# Exercise: electron mean free path at 300 K and basal-plane phonon-limited resistivity at 300 K of crystals that contain aluminium

Below are 16 crystals that contain aluminium. Their electron mean free path at 300 K and basal-plane phonon-limited resistivity at 300 K were computed at the PBEsol level with the unnamed plane-wave code. The mean atomic mass is not a calculated result. It follows directly from the chemical formula.

\begin{tabular}{lrrrr}
\hline
crystal & structure & mean atomic mass (u) & electron mean free path at 300 K (nm) & basal-plane phonon-limited resistivity at 300 K (μΩ cm) \\
\hline
AlCuPt2 & P4/mmm & 120.17 & 19.60 & 12.4 \\
Al3Pt2 & P-3m1 & 94.22 & 29.46 & 5.3 \\
Al2CuPt & P3m1 & 78.15 & 13.60 & 9.2 \\
Nb3Al2WC2 & P3m1 & 67.57 & 8.67 & 12.7 \\
TiTaAlC & P6\_3mc & 66.95 & 13.52 & 14.1 \\
Al4CuIr & I422 & 60.62 & 6.96 & 15.3 \\
Nb2AlC & P6\_3/mmc & 56.20 & 8.92 & 12.0 \\
Zr2AlN & R-3m & 55.86 & 7.16 & 26.8 \\
TaAl5 & R32 & 52.64 & 18.25 & 14.4 \\
Al3Ag & P4/mmm & 47.20 & 17.85 & 3.9 \\
Al4Ag & I4/mmm & 43.16 & 14.42 & 4.6 \\
Ti2Al & P6\_3/mmc & 40.91 & 2.41 & 63.4 \\
Al5Ru & I4/mcm & 39.33 & 4.68 & 40.1 \\
TiAl & WC type & 37.42 & 2.05 & 41.7 \\
Ti2AlN & P6\_3/mmc & 34.18 & 8.69 & 16.6 \\
TiAl5 & R-3c & 30.46 & 4.88 & 31.7 \\
\hline
\end{tabular}

- The basal-plane phonon-limited resistivity at 300 K ranges from 3.9 μΩ cm for Al3Ag to 63.4 μΩ cm for Ti2Al. So Ti2Al has the highest value, and Al3Ag has the lowest.
- The electron mean free path at 300 K and the basal-plane phonon-limited resistivity at 300 K are roughly opposed here. A longer electron mean free path at 300 K generally comes with a lower basal-plane phonon-limited resistivity at 300 K.
- TaAl5 and Nb2AlC run against this tendency. Although TaAl5 has the longer electron mean free path at 300 K (18.25 nm, compared with 8.92 nm for Nb2AlC), its basal-plane phonon-limited resistivity at 300 K of 14.4 μΩ cm is higher than the 12.0 μΩ cm of Nb2AlC.
- Next, compare AlCuPt2 with Al4Ag. This comparison also goes against the tendency. The electron mean free path at 300 K is 19.60 nm for AlCuPt2 and 14.42 nm for Al4Ag, so the electron mean free path at 300 K of AlCuPt2 is longer. The basal-plane phonon-limited resistivity at 300 K is 12.4 μΩ cm for AlCuPt2 and 4.6 μΩ cm for Al4Ag. Thus the basal-plane phonon-limited resistivity at 300 K of AlCuPt2 is higher than that of Al4Ag.